Calculated values of bulk modulus and Debye temperature for 16 crystals of space group Fm-3m follow. Method: PBE. Program: GPAW. Whether each of these crystals can be made is not settled by such calculations, and some are known only on paper.

\begin{tabular}{lrr}
\hline
crystal & bulk modulus (GPa) & elastic Debye temperature (K) \\
\hline
Cs2SnI6 & 7.0 & 81.1 \\
Cs2WCl6 & 8.9 & 112.3 \\
Cs2ReCl6 & 9.5 & 118.8 \\
Cs2NiF6 & 16.1 & 161.0 \\
Cs2SiF6 & 16.3 & 163.2 \\
Cs2NaLaCl6 & 16.6 & 167.4 \\
Li6NiCl8 & 29.5 & 344.1 \\
Cs2RbGaF6 & 32.6 & 214.1 \\
Cs2SrPbF6 & 38.8 & 220.6 \\
Mg7Nb & 50.1 & 404.1 \\
Ca6SiCO2 & 61.5 & 533.9 \\
Ba2LaNbO6 & 122.6 & 343.2 \\
K2NbBiO6 & 133.9 & 554.7 \\
Sr2TiSnO6 & 157.3 & 576.4 \\
Mn3Al & 175.0 & 530.7 \\
CaNb2O6 & 189.3 & 665.0 \\
\hline
\end{tabular}

The highest bulk modulus belongs to CaNb2O6 (189.3 GPa), the lowest bulk modulus to Cs2SnI6 (7.0 GPa). Where the bulk modulus is higher, the Debye temperature is mostly higher as well. Cs2SrPbF6 is an exception: its bulk modulus is higher than that of Li6NiCl8 (38.8 GPa against 29.5 GPa), yet its Debye temperature is lower (220.6 K against 344.1 K). The same reversal holds for Ba2LaNbO6 relative to Mg7Nb: a higher bulk modulus (122.6 GPa against 50.1 GPa) together with a lower Debye temperature (343.2 K against 404.1 K). The bulk modulus averages 18.2 GPa among the 8 crystals that contain caesium and 114.9 GPa among the others.